Crystals that contain ruthenium and their degree of spin polarisation near the Fermi level and formation energy

The following table gives the degree of spin polarisation near the Fermi level and formation energy for 7 crystals that contain ruthenium. Every entry is the result of an r2SCAN calculation performed with VASP 6.6.1.

| crystal | structure | degree of spin polarisation (%) | formation energy (eV/atom) |
|---|---|---|---|
| PdRuGe | P4/nmm | 25 | −0.10 |
| Cu3Ru | Fm-3m | 66 | 0.30 |
| Ba2TiRuO6 | Fm-3m | 100 | −2.77 |
| LiLaRu2O6 | Imm2 | 100 | −1.98 |
| GdRu2Ge2 | I4/mmm | 4 | −0.69 |
| AlRuBi2O6 | R-3 | 100 | −1.67 |
| ZrRuPb2O6 | Fm-3m | 100 | −1.96 |

No crystal in the table exceeds Cu3Ru in formation energy (0.30 eV/atom), and none falls below Ba2TiRuO6 (−2.77 eV/atom). By and large, formation energy and degree of spin polarisation near the Fermi level run against each other in this table. Consider Cu3Ru and GdRu2Ge2. The formation energy is 0.30 eV/atom for Cu3Ru and −0.69 eV/atom for GdRu2Ge2, so Cu3Ru has the higher formation energy. Its degree of spin polarisation near the Fermi level, however, is higher: 66 %, as against 4 %.